**The minimum direct gap and formation energy of crystals of space group Cm**

Using r2SCAN in VASP, the minimum direct gap and formation energy were calculated for 15 crystals of space group Cm, and these values make up the table below. The mean atomic mass is included for comparison, and it is obtained from the chemical formula rather than from the calculations.

| crystal | mean atomic mass (u) | minimum direct gap (eV) | formation energy (eV/atom) |
|---|---|---|---|
| ZnGe2SnN4 | 48 | 1.07 | 0.0527 |
| AlGa4InSb6 | 96 | 0.29 | -0.2245 |
| B4AsN3 | 20 | 0.44 | -0.4103 |
| Ga5AsP4 | 55 | 2.01 | -0.5049 |
| AlInAsP | 62 | 1.57 | -0.5114 |
| Cd2TeSe | 108 | 0.93 | -0.6417 |
| Zn4Cd2Te3S3 | 80 | 1.00 | -0.6681 |
| Al2AsP | 40 | 2.16 | -0.6827 |
| Zn4TeSeS2 | 67 | 1.43 | -0.7913 |
| Al2GaInN4 | 37 | 2.35 | -0.9730 |
| Hf2Ti2SeS7 | 63 | 0.33 | -1.6185 |
| BaSrSb2O6 | 56 | 2.03 | -2.2541 |
| HfSnO4 | 60 | 3.61 | -2.7949 |
| ScAl2InO6 | 31 | 3.41 | -2.9776 |
| La3YO6 | 60 | 4.37 | -3.7709 |

Crystals with a larger minimum direct gap tend to have a lower formation energy, although this is a general tendency and not a strict rule. When Ga5AsP4 and Hf2Ti2SeS7 are compared, the tendency is reversed: Ga5AsP4 has the larger minimum direct gap, 2.01 eV against 0.33 eV, yet its formation energy is higher, -0.5049 eV/atom against -1.6185 eV/atom. The formation energy ranges from -3.7709 eV/atom for La3YO6, which has the lowest formation energy, up to 0.0527 eV/atom for ZnGe2SnN4, which has the highest formation energy. The mean formation energy of the other crystals is -0.6340 eV/atom, while the 4 that contain oxygen reach a mean of -2.9494 eV/atom.